# Effective hole mass and minimum direct gap for a set of crystals that contain beryllium

This table lists the effective hole mass and minimum direct gap of 9 crystals that contain beryllium, which I calculated with LDA (VWN) in FLEUR. The geometries were relaxed with PBEsol in a separate step before I ran these calculations.

```json
[
  {"crystal": "LiBeP (P4/nmm)", "hole mass (mₑ)": 0.4, "minimum direct gap (eV)": 1.543},
  {"crystal": "BeS (wurtzite)", "hole mass (mₑ)": 0.6, "minimum direct gap (eV)": 4.999},
  {"crystal": "ZnBeS2 (P-4m2)", "hole mass (mₑ)": 0.4, "minimum direct gap (eV)": 3.013},
  {"crystal": "BeCd2S3 (P3m1)", "hole mass (mₑ)": 0.4, "minimum direct gap (eV)": 1.383},
  {"crystal": "MgBeSe2 (R-3m)", "hole mass (mₑ)": 0.4, "minimum direct gap (eV)": 1.390},
  {"crystal": "BeO (wurtzite)", "hole mass (mₑ)": 1.0, "minimum direct gap (eV)": 7.573},
  {"crystal": "Na2Be2SbAs (P-6m2)", "hole mass (mₑ)": 0.3, "minimum direct gap (eV)": 0.877},
  {"crystal": "K2Be2SbAs (P-6m2)", "hole mass (mₑ)": 0.3, "minimum direct gap (eV)": 0.535},
  {"crystal": "ZnBeS2 (P3m1)", "hole mass (mₑ)": 0.5, "minimum direct gap (eV)": 3.052}
]
```

Most crystals with a larger effective hole mass also come out with a larger minimum direct gap. In this table BeO reaches the largest minimum direct gap, 7.573 eV, while K2Be2SbAs has the smallest minimum direct gap, 0.535 eV.